For 6 sheets that contain tellurium, the table gives the band gap and mean nearest-neighbour distance, as calculated with PBEsol in the unnamed code.

| crystal | band gap (eV) | mean nearest-neighbour distance (Å) |
|---|---|---|
| Pt2TeSe | 0.000 | 2.579 |
| TiPTe3 | 0.000 | 2.509 |
| TiGePTe2 | 0.000 | 2.645 |
| Bi4Sb2Te3S6 | 0.663 | 2.779 |
| Bi4Sb2Te7S2 | 0.665 | 2.905 |
| Sc3BiTe5Se | 0.669 | 2.804 |

Mean nearest-neighbour distance and band gap mostly rise together: a larger mean nearest-neighbour distance usually means a larger band gap. An exception: the mean nearest-neighbour distance of Bi4Sb2Te7S2 is larger than that of Sc3BiTe5Se (2.905 Å against 2.804 Å), but its band gap is smaller (0.665 eV against 0.669 eV). Of all entries, Bi4Sb2Te7S2 has the largest mean nearest-neighbour distance and TiPTe3 the smallest: 2.905 Å and 2.509 Å.